**Comparing crystals that contain zinc by minimum optical phonon frequency, effective hole mass and mean nearest-neighbour distance**

Here are 9 crystals that contain zinc with their minimum optical phonon frequency, effective hole mass and mean nearest-neighbour distance. Every value comes from a WC calculation run in SIESTA.

| crystal | structure | min. optical phonon at Γ (cm⁻¹) | hole mass (mₑ) | mean nearest-neighbour distance (Å) |
|---|---|---|---|---|
| ZnHgS2 | P6_3mc | 20 | 0.20 | 2.3951 |
| ZnTe | P6_422 | 34 | 0.26 | 2.6876 |
| MgZnSe2 | Pmn2_1 | 49 | 0.37 | 2.4927 |
| Zn3CdSeS3 | P3m1 | 29 | 0.38 | 2.3819 |
| ZnPbTeSe | P3m1 | 19 | 0.45 | 2.6640 |
| Zn3Be2Se2S3 | R3m | 47 | 0.46 | 2.2740 |
| ZnGeO2 | Pmc2_1 | 55 | 0.95 | 1.9049 |
| Ba2ZnB2O6 | R-3m | 63 | 1.20 | 1.7075 |
| TiZn2PbO6 | R3 | 115 | 2.05 | 1.9726 |

TiZn2PbO6 has the highest minimum optical phonon frequency in the table, at 115 cm⁻¹, and ZnPbTeSe the lowest, at 19 cm⁻¹. Crystals with a higher minimum optical phonon frequency tend to have a larger effective hole mass as well, though not in every case.

Compare ZnTe with ZnPbTeSe. ZnTe has a higher minimum optical phonon frequency, 34 cm⁻¹ against 19 cm⁻¹, and still its effective hole mass, at 0.26 mₑ, is smaller than that of ZnPbTeSe, at 0.45 mₑ. Among the 3 crystals that contain oxygen, the mean minimum optical phonon frequency is 78 cm⁻¹. The remaining crystals average 33 cm⁻¹.